### Band gap and mean nearest-neighbour distance of crystals that contain oxygen

The table below gives the band gap and mean nearest-neighbour distance of 11 crystals that contain oxygen. All values were obtained from PBEsol calculations carried out in the unnamed plane-wave code.

| crystal | band gap (eV) | mean nearest-neighbour distance (Å) |
|---|---|---|
| HfNbVWO8 (Pmmm) | 0.00 | 1.986 |
| CaPtO2 (R-3m) | 0.00 | 1.990 |
| SrTi3O6 (P4/mmm) | 0.00 | 2.061 |
| SrCaRuO4 (I4mm) | 0.00 | 2.058 |
| Sr2NbInO6 (P4/mmm) | 0.17 | 2.142 |
| Ga3InCu4O8 (P-3m1) | 0.57 | 1.887 |
| ZrTiO4 (P4/mmm) | 1.39 | 2.117 |
| La2YAlO6 (P4/mmm) | 1.71 | 2.105 |
| ZrTi3O8 (Cmmm) | 1.97 | 1.959 |
| Ca2Ti3O8 (C2/m) | 2.81 | 1.979 |
| SrZr2PbO6 (P4/mmm) | 3.08 | 2.234 |

- HfNbVWO8 and Ca2Ti3O8 have almost the same mean nearest-neighbour distance (1.986 Å and 1.979 Å) but clearly different values of the band gap (0.00 eV and 2.81 eV).
- The data show no consistent trend linking the band gap to the mean nearest-neighbour distance.
- The mean band gap is 2.15 eV for the 3 crystals that contain zirconium and 0.66 eV for those that do not.